Properties of crystals of space group Cmmm: volume per atom and lattice parameter b

The following entries cover 9 crystals of space group Cmmm. Their volume per atom and lattice parameter b are calculated values, obtained with HSE03 in the unnamed code.

```
crystal	volume per atom (Å³)	b (Å)
HfMo2N	14.40	8.22
HfW2N	14.55	8.18
AlWSe4	22.40	8.96
ZrNb3C4	11.45	9.01
ZrTa3C4	11.42	9.00
HfTi2N	14.77	8.42
AlWO4	9.86	6.63
ZrTi3C4	10.75	8.82
ZrHf3C4	12.61	9.31
```

At one end of the range stands ZrHf3C4, with a lattice parameter b of 9.31 Å. At the other stands AlWO4, with 6.63 Å. The volume per atom and the lattice parameter b show no clear relation in this table. Splitting the table gives a mean lattice parameter b of 9.04 Å for the 4 crystals that contain zirconium and of 8.08 Å for all others.